**Maximum atomic spin moment and surface energy in films that contain iron, calculated values**

Calculated data: maximum atomic spin moment and surface energy of 20 films that contain iron. Method: PBEsol. Program: VASP 6.6.1.

```
crystal         crystal structure    film  max. spin moment of an atom (μB)  surface energy (J/m²)
TiFe2Sn(110)              Heusler   8.4 Å                               1.4                    2.3
Fe2MoB4(001)                 Immm   6.2 Å                               1.6                    2.8
CaFe2AsP(100)                I4mm   3.9 Å                               1.8                    1.7
FeTe(11-20)             NiAs type   6.0 Å                               1.9                    1.0
Fe3NiSi2(010)                Amm2   5.8 Å                               2.1                    1.8
GaFe2N(100)                  P2_1   4.1 Å                               2.3                    1.4
GaFe3(0001)              P6_3/mmc   4.1 Å                               2.4                    2.1
MnFe3(110)                 P4/mmm   7.8 Å                               2.5                    3.0
Fe3Co2(010)                  Fmmm   3.9 Å                               2.6                    2.6
Fe2CoNi(110)                 Pmmm   8.1 Å                               2.7                    2.5
Fe2CoAu(110)                 Pmmm   4.3 Å                               2.8                    1.8
Fe4Ni(100)                   C2/m  11.5 Å                               2.8                    3.1
FeCo(010)                    Cmmm  12.0 Å                               2.8                    2.6
FeCoNi(110)                  I4mm   3.5 Å                               2.8                    2.7
FeCu(11-20)                  R-3m   6.2 Å                               2.8                    2.3
FeNi5(110)                   Pmmm   8.0 Å                               2.9                    2.3
Fe2PdRu(110)               P4/mmm   8.4 Å                               3.0                    2.2
FeNi2Pd(100)               I4/mmm   7.3 Å                               3.1                    2.4
MnFe2Ni9(0001)              P-3m1  18.2 Å                               3.2                    2.4
La2FeS2O2(010)               C2/m   7.8 Å                               3.3                    0.9
```

For maximum atomic spin moment, the top value is 3.3 μB, for La2FeS2O2(010). The bottom value is 1.4 μB, for TiFe2Sn(110). The maximum atomic spin moment does not follow the surface energy in any clear way in these data.